The following table holds the formation energy and mean nearest-neighbour distance of 12 crystals of space group Cm. The values come from calculations in VASP with PBE. The mean atomic mass follows from the chemical formula and is not a result of the calculations.

| crystal | formation energy (eV/atom) | mean nearest-neighbour distance (Å) | mean atomic mass (u) |
|---|---|---|---|
| Ga3In3Sb5P | -0.15 | 2.6420 | 99 |
| Ag2Sb2Te3S3 | -0.01 | 2.5929 | 94 |
| ZrTaNb2N4 | -1.07 | 2.2301 | 64 |
| Na3LiC2O6 | -1.76 | 1.6241 | 16 |
| Si5Sn7 | 0.14 | 2.5639 | 81 |
| TiNb5C5 | -0.75 | 2.1325 | 52 |
| Tl6BiSbO6 | -0.80 | 2.2778 | 118 |
| SiGe3Sn4 | 0.09 | 2.5826 | 90 |
| Ge2Sb2S5 | -0.20 | 2.4873 | 61 |
| Mg2CdO3 | -2.09 | 2.0254 | 35 |
| Pd2GeBi | -0.24 | 2.7183 | 124 |
| Al2Ga4Sb3P3 | -0.26 | 2.4660 | 66 |

Pd2GeBi shows the largest mean nearest-neighbour distance in the table, 2.7183 Å. The smallest mean nearest-neighbour distance, 1.6241 Å, belongs to Na3LiC2O6. The mean nearest-neighbour distance and the mean atomic mass tend to rise together: where the mean nearest-neighbour distance is larger, the mean atomic mass is mostly higher as well. Si5Sn7 and Tl6BiSbO6 depart from this tendency. The mean nearest-neighbour distance of Si5Sn7 is larger (2.5639 Å against 2.2778 Å), but its mean atomic mass is lower (81 u against 118 u).